# The maximum gap near the Fermi level and substitution energy of lead-doped crystals

Here we look at 8 lead-doped crystals. For each one, the table gives the maximum gap near the Fermi level and substitution energy, calculated with r2SCAN using the unnamed code.

\begin{tabular}{lrrrr}
\hline
crystal & crystal structure & defect & max. gap near the Fermi level (eV) & substitution energy (eV) \\
\hline
Cu2ZnSnS4 & I-42m & Pb-doped, cell of 40 atoms & 0.27 & 1.7 \\
HgS & zinc blende & Pb-doped, cell of 32 atoms & 0.45 & -0.3 \\
GeTe & R3m & Pb-doped, cell of 54 atoms & 0.62 & -0.7 \\
Ba2In2O5 & Ima2 & Pb-doped, cell of 36 atoms & 0.75 & 2.4 \\
NaLiAg2Cl4 & Pmm2 & Pb-doped, cell of 32 atoms & 1.93 & 3.3 \\
NaMgBO3 & C2/c & Pb-doped, cell of 36 atoms & 2.36 & 4.2 \\
Al2O3 & Pbcn & Pb-doped, cell of 40 atoms & 3.00 & 8.5 \\
SiO2 & rutile & Pb-doped, cell of 48 atoms & 4.11 & 9.1 \\
\hline
\end{tabular}

- Crystals with a higher substitution energy mostly have a larger maximum gap near the Fermi level as well.
- Pb-doped Cu2ZnSnS4 and Pb-doped GeTe go against this. With 1.7 eV, Pb-doped Cu2ZnSnS4 has the higher substitution energy (for Pb-doped GeTe it is −0.7 eV), but the maximum gap near the Fermi level of Pb-doped Cu2ZnSnS4, 0.27 eV, is smaller than that of Pb-doped GeTe, 0.62 eV.
- If you take only the 4 crystals that contain oxygen, their maximum gap near the Fermi level averages 2.56 eV, compared with 0.82 eV for the rest.
- The maximum gap near the Fermi level runs from 0.27 eV for Pb-doped Cu2ZnSnS4 up to 4.11 eV for Pb-doped SiO2.

All defects here are neutral, and their energies are for atoms exchanged with the pure elements.